Crystals that contain tantalum: density, volume per atom, formation energy and density of states near the Fermi level

Here we consider 6 crystals that contain tantalum and report their density, volume per atom, formation energy and density of states near the Fermi level, which were calculated at the PBEsol level with the unnamed code.

```
crystal,structure,density (g/cm³),volume per atom (Å³),formation energy (eV/atom),DOS within 0.2 eV of the Fermi level (states/eV per atom)
TaWMo,Fmm2,15.83,16.11,-0.0812,0.471
TaWMo2,Heusler,14.56,15.87,-0.1382,0.454
TaNi2,I4/mmm,12.93,12.77,-0.3496,0.435
TaGe,I-4m2,12.05,17.47,0.2377,0.577
TaAl,P4/mmm,10.55,16.37,-0.2212,0.382
Ti3TaAl2N2,P3m1,6.45,13.08,-1.1714,0.441
```

Crystals with a higher formation energy tend to have a higher density of states near the Fermi level as well. An example of an exception is provided by TaAl and Ti3TaAl2N2. The formation energy is higher for TaAl (-0.2212 eV/atom) than for Ti3TaAl2N2 (-1.1714 eV/atom), but the density of states near the Fermi level is lower for TaAl, at 0.382 states/eV per atom against 0.441 states/eV per atom. Among these crystals, TaGe has the highest density of states near the Fermi level, at 0.577 states/eV per atom, while TaAl has the lowest, at 0.382 states/eV per atom.